Computed elastic constant C44, formation energy, mean nearest-neighbour distance and Debye temperature across crystals of space group P-3m1

Below are 8 crystals of space group P-3m1 with their elastic constant C44, formation energy, mean nearest-neighbour distance and Debye temperature. Each value was computed in MACE at the MACE-MPA-0 level.

```json
[
  {"crystal": "Pb6Te5Se", "C44 (GPa)": 30.6, "formation energy (eV/atom)": -0.45, "mean nearest-neighbour distance (Å)": 3.24, "elastic Debye temperature (K)": 165.37},
  {"crystal": "Sn3SeS2", "C44 (GPa)": 33.2, "formation energy (eV/atom)": -0.41, "mean nearest-neighbour distance (Å)": 2.95, "elastic Debye temperature (K)": 219.15},
  {"crystal": "Zr2HfS6", "C44 (GPa)": 28.6, "formation energy (eV/atom)": -1.34, "mean nearest-neighbour distance (Å)": 2.58, "elastic Debye temperature (K)": 405.55},
  {"crystal": "MgBe2As2", "C44 (GPa)": 23.3, "formation energy (eV/atom)": -0.32, "mean nearest-neighbour distance (Å)": 2.41, "elastic Debye temperature (K)": 409.98},
  {"crystal": "ZrTaN2", "C44 (GPa)": 97.4, "formation energy (eV/atom)": -1.17, "mean nearest-neighbour distance (Å)": 2.24, "elastic Debye temperature (K)": 495.30},
  {"crystal": "MnFe2Ni9", "C44 (GPa)": 88.2, "formation energy (eV/atom)": -0.10, "mean nearest-neighbour distance (Å)": 2.50, "elastic Debye temperature (K)": 509.25},
  {"crystal": "TaW2MoN4", "C44 (GPa)": 180.1, "formation energy (eV/atom)": -0.43, "mean nearest-neighbour distance (Å)": 2.19, "elastic Debye temperature (K)": 552.56},
  {"crystal": "WMo3N4", "C44 (GPa)": 202.8, "formation energy (eV/atom)": -0.37, "mean nearest-neighbour distance (Å)": 2.16, "elastic Debye temperature (K)": 685.75}
]
```

A higher elastic constant C44 usually goes with a higher Debye temperature in this table. The trend fails for Pb6Te5Se against MgBe2As2. Elastic constant C44: 30.6 GPa and 23.3 GPa. Debye temperature: 165.37 K and 409.98 K. The Debye temperature of Pb6Te5Se is lower despite the higher elastic constant C44. Among the 3 crystals that contain nitrogen, the mean elastic constant C44 is 160.1 GPa. Among the others it is 40.8 GPa.